# Crystals of space group P-3m1: minimum direct gap and density from calculation

We calculated the minimum direct gap and density of 14 crystals of space group P-3m1 using PBE+D3 as implemented in CP2K. The table below collects the values. The average atomic mass came from the formula alone, not from the calculations.

```
crystal,minimum direct gap (eV),mean atomic mass (u),density (g/cm³)
CaMg2Sb2,1.2,66.44,3.87
CaMg2N2,1.9,23.34,2.90
Mg2ZnO3,2.9,27.00,4.60
GaInS2,0.9,62.17,4.23
MgB2C2,3.4,13.99,3.15
Li2Mg2Pb2O5,0.6,50.63,6.89
MgAl2C2,3.0,20.46,3.00
K2Al2Sb2O7,3.5,37.51,3.49
Ca2NF,1.7,28.29,2.96
SrMg2N2,1.6,32.85,3.71
Li2AuCl3,1.8,52.87,4.80
Mg2CdN2,0.6,37.81,4.81
Ca2Li2Mg2O5,4.4,20.24,3.14
Ca2HN,1.8,23.79,2.44
```

- The density ranged from 2.44 g/cm³ for Ca2HN to 6.89 g/cm³ for Li2Mg2Pb2O5.
- The mean atomic mass and the density tended to go up together in this table.
- One exception was CaMg2Sb2 compared with Mg2CdN2. Its mean atomic mass was higher, at 66.44 u versus 37.81 u, but its density, at 3.87 g/cm³, was lower than the 4.81 g/cm³ of Mg2CdN2.
- CaMg2Sb2 was less dense than Mg2CdN2 even though its atoms were heavier. The reason was space: each atom took up 28.5 Å³, against 13.0 Å³ in Mg2CdN2. Since density is the mean atomic mass divided by the volume per atom, the extra room more than offset the extra mass.
- Averaged over the 3 crystals that contain lithium, the density came to 4.94 g/cm³. For the others it was 3.56 g/cm³.